LDA calculations performed in Quantum ESPRESSO 7.5 provide the densities of states near the Fermi level of the 16 crystals that contain phosphorus collected here. The crystal structures used here had previously been relaxed with PBE+D3(BJ). The mean atomic mass is included for reference. It is derived from the formula rather than from the calculations.

```
crystal	structure	mean atomic mass (u)	DOS within 0.2 eV of the Fermi level (states/eV per atom)
TiPS3	R-3	35.00	0.549
Al4As2PN	Pmm2	37.84	0.205
NbSbP2I2	P-6m2	88.40	0.691
HfPbPN	R3m	107.67	0.313
TaFeP2I2	P-6m2	92.09	0.645
NbSbP2Br2	P-6m2	72.74	0.557
V2AsPS6	Cm	40.01	0.582
WMoP2Cl2	P-6m2	68.77	0.688
Ta2AsPS6	Cm	66.02	0.532
WPI	P-6m2	113.90	0.547
TaMoP2Cl2	P-6m2	68.29	0.659
TaPF	P3m1	76.97	0.657
WMoP2I2	P-6m2	99.26	0.573
TaFeP2Br2	P-6m2	76.43	0.533
WPCl	P-6m2	83.42	0.664
Hg2PBr	R3m	128.01	0.142
```

Within this set, the mean atomic mass gives no useful indication of the density of states near the Fermi level. The mean density of states near the Fermi level is 0.670 states/eV per atom for the 3 crystals that contain chlorine and 0.502 states/eV per atom for all other crystals in the table.